## Electron affinity, band gap and ionisation energy across films that contain sulfur

This entry covers 6 films that contain sulfur. Their electron affinity, band gap and ionisation energy come from LDA calculations run in VASP. Before these calculations, all structures had been relaxed with r2SCAN.

```
crystal,crystal structure,film,electron affinity (eV),band gap (eV),ionisation energy (eV)
Ag2S3(100),Fdd2,6.0 Å,4.946,0.78,5.73
InAgS2(010),Pna2_1,8.2 Å,4.881,1.21,6.09
InCdSbS(11-20),R3m,4.4 Å,3.746,1.80,5.55
KBiS2(11-20),R-3m,10.2 Å,3.474,1.10,4.58
ZrS2(100),Pca2_1,12.8 Å,3.403,1.14,4.54
Li2S(11-20),P6_3/mmc,7.8 Å,2.041,3.21,5.25
```

Looking at the electron affinity, Li2S(11-20) is at the low end of the table with 2.041 eV and Ag2S3(100) at the high end with 4.946 eV. The ionisation energy mostly rises along with the electron affinity. Ag2S3(100) does not fit this tendency. Its electron affinity is larger than that of InAgS2(010) (4.946 eV against 4.881 eV), yet its ionisation energy is lower (5.73 eV against 6.09 eV).